**Calculated effective electron mass, minimum direct gap and formation energy of crystals that contain mercury**

For 13 crystals that contain mercury, the effective electron mass, minimum direct gap and formation energy were calculated with r2SCAN, using GPAW 26.7.0, and are summarised in the table. The column of mean atomic mass is derived from the chemical formula alone.

| crystal | electron mass (mₑ) | minimum direct gap (eV) | formation energy (eV/atom) | mean atomic mass (u) |
|---|---|---|---|---|
| Be4HgTe5 (I-4) | 1.389 | 2.603 | -0.40 | 87.46 |
| CdAg2HgAs2S6 (P1) | 0.508 | 1.744 | -0.31 | 72.58 |
| ZnHgSnTe3 (Cm) | 0.380 | 1.303 | -0.24 | 127.91 |
| HgPb5S6 (P-6m2) | 0.349 | 1.575 | -0.49 | 119.08 |
| Rb4HgP2 (R-3m) | 0.302 | 1.196 | -0.47 | 86.34 |
| Be7HgTe8 (Pm) | 0.273 | 1.661 | -0.40 | 80.28 |
| Hg2Pb3S5 (C2/m) | 0.209 | 0.864 | -0.45 | 118.31 |
| BeHgS2 (R3m) | 0.174 | 1.228 | -0.60 | 68.43 |
| Li2HgSiTe4 (I-42m) | 0.153 | 1.209 | -0.55 | 94.12 |
| NaGaHg2Se3S (Cm) | 0.106 | 0.815 | -0.65 | 95.36 |
| Cd6HgTe6Se (Cm) | 0.073 | 0.800 | -0.54 | 122.83 |
| Cd4Hg2Se3S3 (P3m1) | 0.068 | 0.430 | -0.60 | 98.66 |
| ZnCdHg2Te4 (Pmm2) | 0.040 | 0.439 | -0.39 | 136.17 |

At the ends of the range of the effective electron mass stand Be4HgTe5 (1.389 mₑ) and ZnCdHg2Te4 (0.040 mₑ). A larger effective electron mass mostly goes with a larger minimum direct gap. The tendency does not hold for ZnHgSnTe3 compared with Be7HgTe8. With effective electron mass values of 0.380 mₑ and 0.273 mₑ, their minimum direct gaps are 1.303 eV and 1.661 eV, so the minimum direct gap of ZnHgSnTe3 is smaller. The tendency is also broken by Rb4HgP2 and BeHgS2: the effective electron mass is larger for Rb4HgP2 (0.302 mₑ) than for BeHgS2 (0.174 mₑ), yet the minimum direct gap of Rb4HgP2, 1.196 eV, is smaller than the 1.228 eV found for BeHgS2.